Net spin moments per atom in a set of crystals that contain strontium

The table covers 6 crystals that contain strontium. Its columns give the net spin moments per atom, computed with PBEsol in SIESTA. The geometries come from an earlier relaxation with LDA. Bear in mind that the mean atomic mass is not a computed value. The formula fixes it.

```
crystal	structure	mean atomic mass (u)	net moment per atom (μB)
Sr2RuSnO6	I4/m	49.1	0.200
Sr2ZrMnO6	P4/mmm	41.7	0.300
Sr4ZrTiMn2O12	I4/mmm	39.6	0.300
Sr2FeCoO6	Fm-3m	38.6	0.564
Sr2TiMnO6	P4/mmm	37.4	0.300
SrCaVO4	I4mm	34.7	0.117
```

The net spin moment per atom ranges from 0.117 μB for SrCaVO4 to 0.564 μB for Sr2FeCoO6. Knowing the mean atomic mass of a crystal here does not help to guess its net spin moment per atom.